We calculated the change in volume per atom, gap between filled and empty levels and distance to the site's neighbours of 11 point defects in crystals that contain hydrogen with PBEsol in VASP 6.6.1. The results are collected in the table below.

```json
[
  {"crystal": "KB3H3", "crystal structure": "Fm-3m", "defect": "Na-doped, cell of 56 atoms", "change in volume (%)": -2.209, "gap between filled and empty levels (eV)": 4.850, "mean distance to neighbours (Å)": 3.081},
  {"crystal": "CsRb3H4", "crystal structure": "Pm-3m", "defect": "K-doped, cell of 32 atoms", "change in volume (%)": -2.478, "gap between filled and empty levels (eV)": 2.380, "mean distance to neighbours (Å)": 2.853},
  {"crystal": "CdH2O2", "crystal structure": "Cm", "defect": "Mg-doped, cell of 30 atoms", "change in volume (%)": -3.789, "gap between filled and empty levels (eV)": 1.810, "mean distance to neighbours (Å)": 2.131},
  {"crystal": "Sr2PH", "crystal structure": "P3m1", "defect": "Ba-doped, cell of 36 atoms", "change in volume (%)": 0.652, "gap between filled and empty levels (eV)": 1.504, "mean distance to neighbours (Å)": 3.073},
  {"crystal": "BaH2", "crystal structure": "fluorite", "defect": "Sr-doped, cell of 48 atoms", "change in volume (%)": -1.426, "gap between filled and empty levels (eV)": 0.808, "mean distance to neighbours (Å)": 2.592},
  {"crystal": "RbNaH2O2", "crystal structure": "Pm", "defect": "N-doped, cell of 36 atoms", "change in volume (%)": 0.512, "gap between filled and empty levels (eV)": 0.709, "mean distance to neighbours (Å)": 1.043},
  {"crystal": "BaGaBH2O3", "crystal structure": "P6_3/m", "defect": "25% Ge", "change in volume (%)": 3.899, "gap between filled and empty levels (eV)": 0.309, "mean distance to neighbours (Å)": 1.776},
  {"crystal": "LiH", "crystal structure": "R-3m", "defect": "Mg-doped, −2.4% biaxial strain in the (111) plane, cell of 54 atoms", "change in volume (%)": 0.556, "gap between filled and empty levels (eV)": 0.000, "mean distance to neighbours (Å)": 1.947},
  {"crystal": "AlHO2", "crystal structure": "Pnma", "defect": "25% Mg", "change in volume (%)": 4.609, "gap between filled and empty levels (eV)": 0.000, "mean distance to neighbours (Å)": 2.053},
  {"crystal": "KPTeH2O3", "crystal structure": "Cm", "defect": "Si-doped, cell of 32 atoms", "change in volume (%)": 1.409, "gap between filled and empty levels (eV)": 0.000, "mean distance to neighbours (Å)": 1.653},
  {"crystal": "MgH2", "crystal structure": "rutile", "defect": "Ga-doped, cell of 48 atoms", "change in volume (%)": -0.021, "gap between filled and empty levels (eV)": 0.000, "mean distance to neighbours (Å)": 1.853}
]
```

In general, the gap between filled and empty levels is larger where the distance to the site's neighbours is larger, although there are exceptions. Compare Mg-doped LiH and N-doped RbNaH2O2. Mg-doped LiH has the larger distance to the site's neighbours, 1.947 Å against 1.043 Å. Its gap between filled and empty levels, however, is smaller: 0.000 eV against 0.709 eV. The distance to the site's neighbours of Na-doped KB3H3 is 3.081 Å and that of Ba-doped Sr2PH is 3.073 Å, almost the same. Their gaps between filled and empty levels, 4.850 eV and 1.504 eV, differ clearly.